### Results for crystals that contain scandium: maximum zone-centre phonon frequency without LO shift, Young's modulus, longitudinal speed of sound and Debye temperature

For 8 crystals that contain scandium, maximum zone-centre phonon frequency without LO shift, Young's modulus, longitudinal speed of sound and Debye temperature were calculated with PBEsol in the unnamed plane-wave code. The table sums up what came out.

```
crystal     structure  max. phonon at Γ, no LO shift (cm⁻¹)  Young's modulus (GPa)  longitudinal speed of sound (km/s)  elastic Debye temperature (K)
Sc4AlN5          Immm                                   690                  390.6                              10.030                         916.66
Sc4AlN5          R-3m                                   691                  384.1                               9.968                         906.17
ScVSi4           F222                                   470                  250.0                               8.252                         686.08
MgSc2GeO6      P2_1/c                                   691                  236.5                               7.980                         682.84
Sc4GaInN6          Pm                                   648                  295.9                               8.048                         680.23
ScAl3      Cu3Au type                                   337                  174.0                               7.824                         623.02
ScPdSi          P-62m                                   357                  186.6                               6.239                         450.27
Sc2GaCu        P4/mmm                                   270                  118.4                               5.387                         376.74
```

The Debye temperature hardly differs between ScVSi4 (686.08 K) and Sc4GaInN6 (680.23 K), while the maximum zone-centre phonon frequency without LO shift clearly does (470 cm⁻¹ and 648 cm⁻¹). In most cases a higher Debye temperature goes along with a higher maximum zone-centre phonon frequency without LO shift. Sc4AlN5 (Immm) goes against this: its Debye temperature is higher than that of MgSc2GeO6 (916.66 K against 682.84 K), yet its maximum zone-centre phonon frequency without LO shift is lower (690 cm⁻¹ against 691 cm⁻¹). Taking the 3 crystals that contain nitrogen as one group, their mean maximum zone-centre phonon frequency without LO shift is 676 cm⁻¹, while the rest of the table averages 425 cm⁻¹.